**Table of elastic constant C33, mean nearest-neighbour distance and minimum direct gap for crystals that contain tellurium**

The table below lists the elastic constant C33, mean nearest-neighbour distance and minimum direct gap of 10 crystals that contain tellurium, all calculated with LDA in CP2K 2026.2.

| crystal | structure | C33 (GPa) | mean nearest-neighbour distance (Å) | minimum direct gap (eV) |
|---|---|---|---|---|
| Ga4TeSeS2 | P3m1 | 33 | 2.4113 | 0.284 |
| ZnTe | wurtzite | 109 | 2.6079 | 1.409 |
| GaInTeSe | P3m1 | 32 | 2.6119 | 0.276 |
| MgZnTe2 | R3m | 81 | 2.6534 | 1.312 |
| ZnCd2Te3 | P3m1 | 83 | 2.7008 | 0.706 |
| Sc2Te2Se | R3m | 48 | 2.7432 | 0.971 |
| PTeI | P3m1 | 36 | 2.7714 | 0.877 |
| CdTe | R3m | 76 | 2.7924 | 0.693 |
| NaAlTe2 | I4/mcm | 85 | 2.8114 | 1.172 |
| Y2Ge2Te5 | P-3m1 | 57 | 2.9407 | 0.879 |

The elastic constant C33 is highest for ZnTe (109 GPa) and lowest for GaInTeSe (32 GPa). On the whole, the minimum direct gap goes up with the elastic constant C33: where the elastic constant C33 is higher, the minimum direct gap is mostly larger too. The tendency does not hold for ZnCd2Te3 and Sc2Te2Se. Although ZnCd2Te3 has a higher elastic constant C33 (83 GPa against 48 GPa), its minimum direct gap (0.706 eV) is smaller than that of Sc2Te2Se (0.971 eV). If you separate out the 3 crystals that contain zinc, their mean elastic constant C33 is 91 GPa, compared with 52 GPa for the rest.